# Copper-doped crystals and their calculated substitution energy, density of states near the Fermi level, distance to the site's neighbours and change in volume per atom

The following data cover 20 copper-doped crystals. For each crystal they give the substitution energy, density of states near the Fermi level, distance to the site's neighbours and change in volume per atom, calculated with r2SCAN in the unnamed plane-wave code.

| crystal | crystal structure | defect | substitution energy (eV) | DOS within 0.4 eV of the Fermi level (states/eV per atom) | mean distance to neighbours (Å) | change in volume (%) |
|---|---|---|---|---|---|---|
| Zn2CdSb2P4 | P-42m | Cu-doped, cell of 36 atoms | 0.67 | 0.23 | 2.548 | -1.94 |
| In3Au4Sn3 | P3m1 | Cu-doped, cell of 30 atoms | 0.55 | 0.34 | 2.745 | -1.31 |
| Ti | hcp | Cu-doped, cell of 36 atoms | 0.21 | 1.11 | 2.857 | -1.09 |
| YMgAg | P-62m | Cu-doped, cell of 27 atoms | 0.29 | 0.80 | 2.989 | -1.02 |
| Al4Ag3 | I4/mmm | Cu-doped, cell of 35 atoms | 0.40 | 0.29 | 2.858 | -0.99 |
| PtMo3 | Pm-3n | Cu-doped, cell of 32 atoms | 0.86 | 0.92 | 2.735 | -0.69 |
| Al2GaCo3 | P4/mmm | Cu-doped, cell of 24 atoms | 0.86 | 0.39 | 2.461 | -0.58 |
| Ir3W | P6_3/mmc | Cu-doped, cell of 24 atoms | 1.10 | 0.55 | 2.723 | -0.50 |
| Pt5Rh | P4/mmm | Cu-doped, cell of 54 atoms | -0.32 | 1.42 | 2.720 | -0.41 |
| AlRu | CsCl type | Cu-doped, cell of 32 atoms | 2.39 | 0.78 | 2.556 | -0.32 |
| Al4RhRu3 | Im-3m | Cu-doped, cell of 32 atoms | 1.28 | 0.60 | 2.614 | -0.17 |
| Ta2Si | I4/mcm | Cu-doped, cell of 24 atoms | 1.27 | 0.54 | 2.600 | -0.08 |
| RuSi | CsCl type | Cu-doped, cell of 32 atoms | 2.69 | 0.21 | 2.505 | -0.02 |
| AlFe3 | Fm-3m | Cu-doped, cell of 32 atoms | 0.60 | 0.74 | 2.482 | 0.11 |
| CoNi2Si6 | Immm | Cu-doped, cell of 36 atoms | 0.83 | 0.19 | 2.438 | 0.30 |
| Co5NiS8 | F-43m | Cu-doped, cell of 56 atoms | 0.13 | 0.57 | 2.223 | 0.44 |
| Co3NiSi4 | R3 | Cu-doped, cell of 32 atoms | 1.49 | 0.35 | 2.539 | 0.64 |
| Co2Si | Pnma | Cu-doped, cell of 24 atoms | 0.48 | 0.57 | 2.531 | 0.83 |
| CoSi2 | fluorite | Cu-doped, cell of 24 atoms | 1.19 | 0.26 | 2.382 | 1.12 |
| Ni3S4 | Fd-3m | Cu-doped, cell of 28 atoms | 0.44 | 0.58 | 2.238 | 1.13 |

Cu-doped YMgAg shows the largest distance to the site's neighbours in the table, with 2.989 Å. Cu-doped Co5NiS8 lies at the other end, with 2.223 Å. The data show a tendency for the distance to the site's neighbours and the change in volume per atom to move in opposite directions. A crystal with a larger distance to the site's neighbours mostly has a smaller change in volume per atom. One exception concerns Cu-doped PtMo3 and Cu-doped Zn2CdSb2P4. Of the two, Cu-doped PtMo3 has the larger distance to the site's neighbours, at 2.735 Å compared with 2.548 Å. Its change in volume per atom of -0.69 % is nevertheless larger than the -1.94 % found for Cu-doped Zn2CdSb2P4.